## Crystals of three elements: effective hole mass and band gap from calculations

For 10 crystals of three elements we calculated the effective hole mass and band gap with r2SCAN in VASP, and the table collects the results. The mean atomic mass is just the formula's atomic masses averaged, so it is not an output of the calculations.

```
crystal                hole mass (mₑ)  mean atomic mass (u)  band gap (eV)
K2TeCl6 (P2_1/c)                  2.7                 46.50           3.03
ZrGeO4 (P2_1/c)                   1.9                 37.98           3.17
WSnO4 (Pnna)                      1.9                 61.09           1.29
Hf2Al2O7 (C2/m)                   1.6                 47.54           4.23
ZrHf3O8 (P-43m)                   1.3                 62.89           4.86
TiNiSn (half-Heusler)             0.9                 75.09           0.52
TiPdGe (half-Heusler)             0.8                 75.64           0.75
ZrGaAu (half-Heusler)             0.6                119.31           0.79
Ge3PbTe4 (R3m)                    0.3                116.94           0.73
ZrSi2C3 (P3m1)                    0.2                 30.57           0.33
```

If you scan the band gap column, the top value belongs to ZrHf3O8 with 4.86 eV and the bottom value to ZrSi2C3 with 0.33 eV. As a rough pattern, crystals with a larger band gap also tend to have a larger effective hole mass, though not every pair follows it.

ZrHf3O8 and K2TeCl6 go against the trend. ZrHf3O8 has the larger band gap of the two (4.86 eV versus 3.03 eV), but its effective hole mass of 1.3 mₑ is smaller than the 2.7 mₑ we get for K2TeCl6. Group the crystals into those that contain oxygen, 4 of them, and the others. The mean band gap is 3.39 eV for the first group and 1.02 eV for the second.